The table lists the minimum direct gaps of 15 crystals that contain gallium, calculated with PBE in ABINIT. The calculations were performed on structures relaxed beforehand with PBEsol. No calculation is needed for the mean atomic mass, which follows from the composition given by the formula.

```
crystal	minimum direct gap (eV)	mean atomic mass (u)
AlGa2InAs4 (R3m)	0.25	73
GaIn3Cu4O8 (C2/m)	0.53	50
NbGaC2 (P6_3mc)	0.64	47
YGaN2 (P-3m1)	0.67	47
Y2ScGaN4 (R3m)	1.38	44
Ga2InBiO6 (P-3m1)	1.77	56
GaP (zinc blende)	1.88	50
GaAgO2 (P6_3/mmc)	1.89	52
K2GaAgF6 (Fm-3m)	2.09	37
Sc7GaN8 (Pmm2)	2.41	31
AlGaO3 (R3m)	2.77	29
GaAlN2 (P3m1)	2.92	31
Al5GaN6 (Pm)	3.27	24
SrZrGa2O6 (R32)	3.34	41
GaPO4 (I-4)	5.13	27
```

Mean atomic mass and minimum direct gap are negatively correlated in this set: crystals whose mean atomic mass is higher mostly have a smaller minimum direct gap. This does not apply to every pair. GaAgO2 has a higher mean atomic mass than NbGaC2 (52 u and 47 u) and nevertheless a larger minimum direct gap (1.89 eV and 0.64 eV). The mean minimum direct gap is 0.85 eV for the 3 crystals that contain indium and 2.37 eV for all other crystals in the table. No crystal in the table exceeds the minimum direct gap of GaPO4 (5.13 eV), and none falls below that of AlGa2InAs4 (0.25 eV).